## Data on volume per atom and shear modulus for crystals that contain chromium

Listed below are 8 crystals that contain chromium with their volume per atom and shear modulus, all calculated with MACE-MPA-0 in MACE 0.3.16.

```
crystal,structure,volume per atom (Å³),shear modulus (GPa)
Cr2Mo2CN3,P-6m2,9.31,171
CrMo2N3,R-3c,9.44,169
CrGaCo2,Heusler,11.73,65
MnCr2AuO4,C2/m,12.50,40
TaCrWP3,P3m1,14.03,105
TaCrWAsP2,Cm,14.78,104
VCrSe4,Imma,21.27,10
CrMoBiSb3,Pm,24.15,36
```

Volume per atom and shear modulus tend to move in opposite directions here: where the volume per atom is larger, the shear modulus is usually lower. For TaCrWP3 (volume per atom 14.03 Å³, shear modulus 105 GPa) and CrGaCo2 (volume per atom 11.73 Å³, shear modulus 65 GPa), the tendency fails: the larger volume per atom belongs to TaCrWP3, yet its shear modulus is higher. At 24.15 Å³, the volume per atom of CrMoBiSb3 is the largest listed. Cr2Mo2CN3 sits at the other end with 9.31 Å³.